Calculated maximum shift of a host atom and defect formation energy of 13 hydrogen interstitials. Method PBE, program VASP 6.6.1.

```
crystal    crystal structure                                                                     defect  max. shift of a host atom (Å)  defect formation energy (eV)
LaCl3                 P6_3/m                                           H interstitial, cell of 25 atoms                           0.27                           3.0
K6Si2O7               P2_1/c                                           H interstitial, cell of 31 atoms                           0.25                           2.1
GaAlP2                 P-4m2                                           H interstitial, cell of 33 atoms                           0.46                           1.9
MgHfTa2O8                 P2                                           H interstitial, cell of 25 atoms                           0.21                           1.7
Si                  P6_3/mmc                                           H interstitial, cell of 37 atoms                           0.43                           1.5
ScGaN2                    Cm  H interstitial, +1% biaxial strain in the (11-20) plane, cell of 33 atoms                           0.92                           1.3
GaCu3               P6_3/mmc                                           H interstitial, cell of 25 atoms                           0.16                           0.9
CoSi2               fluorite                                           H interstitial, cell of 25 atoms                           0.14                           0.9
AlBSbAs                  R3m                                           H interstitial, cell of 29 atoms                           0.65                           0.8
InCu7O4                 P2/m                                           H interstitial, cell of 25 atoms                           1.20                           0.7
MgSnAs2                  R3m                                           H interstitial, cell of 29 atoms                           0.30                           0.5
Nb3Pb                  Pm-3n                                           H interstitial, cell of 33 atoms                           0.11                          −0.2
Sc3In               P6_3/mmc                                           H interstitial, cell of 25 atoms                           0.01                          −0.7
```

Defect formation energy shows no clear dependence on maximum shift of a host atom among these crystals. Maximum shift of a host atom ranges from 0.01 Å for the H interstitial in Sc3In to 1.20 Å for the H interstitial in InCu7O4. The defects are neutral, and their energies refer to atoms exchanged with the pure elements.